## Volume per atom and density of crystals of space group Pmn2_1 that contain sulfur

For 16 crystals of space group Pmn2_1 that contain sulfur we have calculated the volume per atom and density with SevenNet-l3i5, using SevenNet, and the results are collected in the following table. The column for the mean atomic mass requires no calculation, as it is given by the formula of each crystal.

| crystal | volume per atom (Å³) | density (g/cm³) | mean atomic mass (u) |
|---|---|---|---|
| CuSO4 | 12.705 | 3.477 | 27 |
| CdSO4 | 13.125 | 4.396 | 35 |
| Ca2Zr2SO5 | 14.886 | 4.179 | 37 |
| Co2CS | 11.055 | 6.081 | 40 |
| MnCu2SiS4 | 18.621 | 3.772 | 42 |
| ZnCu2SiS4 | 18.335 | 3.949 | 44 |
| Mg2GaAgS4 | 22.633 | 3.251 | 44 |
| MnCu2GeS4 | 19.268 | 4.125 | 48 |
| HgSO4 | 13.693 | 5.996 | 49 |
| CdCu2SiS4 | 19.544 | 4.204 | 49 |
| PbSO4 | 15.799 | 5.312 | 51 |
| Zn2SeS | 21.965 | 4.570 | 60 |
| Cu2HgSiS4 | 19.714 | 5.096 | 61 |
| CuAgAs2S2 | 21.938 | 4.862 | 64 |
| GaCd2AgS4 | 24.213 | 4.549 | 66 |
| InAgS2 | 25.802 | 4.614 | 72 |

We can see a general tendency here: where the volume per atom is larger, the mean atomic mass is mostly higher as well. Mg2GaAgS4 is one case that doesn't fit. Its volume per atom of 22.633 Å³ is larger than the 15.799 Å³ of PbSO4. Its mean atomic mass of 44 u is lower than the 51 u of PbSO4.

Calculations of this kind do not tell us whether all of these crystals can actually be made, and some of them exist only on paper.